**On the defect formation energy, outward shift of the neighbours and maximum shift of a host atom of point defects in crystals that contain zirconium**

The table below lists the defect formation energy, outward shift of the neighbours and maximum shift of a host atom of 11 point defects in crystals that contain zirconium, as they were calculated with MACE-MPA-0 in MACE.

| crystal | crystal structure | defect | defect formation energy (eV) | mean outward shift of neighbours (Å) | max. shift of a host atom (Å) |
|---|---|---|---|---|---|
| ZrHf3O8 | P-4m2 | Zr vacancy, cell of 47 atoms | 15.562 | 0.25 | 0.3 |
| Zr3Hf3N4O6 | Cm | O vacancy (site 2 of 6), cell of 31 atoms | 6.310 | 0.16 | 0.2 |
| ZrTaC2 | R-3m | Zr vacancy, cell of 27 atoms | 5.777 | 0.06 | 0.1 |
| ZrNbCN | P4/mmm | N vacancy, cell of 31 atoms | 2.756 | 0.06 | 0.1 |
| Zr2TiN3 | P-3m1 | Zr vacancy, cell of 23 atoms | 3.075 | 0.06 | 0.1 |
| ZrNbO4 | P-4m2 | Zr-on-Nb antisite, cell of 24 atoms | -3.730 | 0.01 | 0.3 |
| ZrSi | Pnma | Si vacancy, cell of 31 atoms | 2.448 | -0.01 | 0.1 |
| ZrTiSi4 | Amm2 | Si vacancy (site 4 of 4), cell of 29 atoms | 1.876 | -0.03 | 0.1 |
| ZrHf2Ni4Sb4 | I-42m | Ni vacancy, cell of 32 atoms | 1.366 | -0.04 | 0.2 |
| Zr2SiGeO8 | Cmm2 | O vacancy (site 4 of 4), cell of 23 atoms | 4.537 | -0.05 | 0.7 |
| ZrAs | P6_3/mmc | Zr vacancy, cell of 31 atoms | 0.244 | -0.10 | 0.2 |

The defect formation energy and the outward shift of the neighbours went largely together: a higher defect formation energy usually came with a larger outward shift of the neighbours. One exception was the O vacancy in Zr2SiGeO8: its defect formation energy was higher than that of the Zr-on-Nb antisite in ZrNbO4 (4.537 eV against -3.730 eV), yet its outward shift of the neighbours, -0.05 Å, was smaller than the 0.01 Å of the Zr-on-Nb antisite in ZrNbO4. The mean outward shift of the neighbours was 0.12 Å for the 3 crystals that contain hafnium and 0.00 Å for the others.